### Calculated degree of spin polarisation near the Fermi level, Fermi velocity and net spin moment per atom of crystals that contain nickel

In GPAW, with PBE, the degree of spin polarisation near the Fermi level, Fermi velocity and net spin moment per atom were calculated for 6 crystals that contain nickel, and the table reports the results. Relaxation of the crystal structures had been done beforehand with PBEsol. Unlike the other columns, the mean atomic mass comes from the formula rather than from the calculations.

```
crystal  structure  degree of spin polarisation (%)  mean atomic mass (u)  mean Fermi velocity (×10⁵ m/s)  net moment per atom (μB)
Ni2Cu       I4/mmm                            70.55                  60.3                           2.333                      0.32
CoNiCu        Imm2                            73.30                  60.4                           2.388                      0.75
NiCu         P-3m1                            62.17                  61.1                           2.653                      0.21
Ni2Pt         Immm                            70.31                 104.2                           2.779                      0.58
Fe2NiSi      F-43m                            49.13                  49.6                           2.847                      1.13
CoNiPt2      I-4m2                            55.45                 126.9                           2.972                      0.80
```

- The Fermi velocity and the net spin moment per atom tend to rise together: crystals with a higher Fermi velocity mostly show a larger net spin moment per atom.
- The tendency does not hold for NiCu and Ni2Cu. Of the two, NiCu has the higher Fermi velocity (2.653 ×10⁵ m/s against 2.333 ×10⁵ m/s), while its net spin moment per atom is smaller: 0.21 μB against 0.32 μB.
- The 3 crystals that contain copper have a mean net spin moment per atom of 0.43 μB, the others one of 0.84 μB.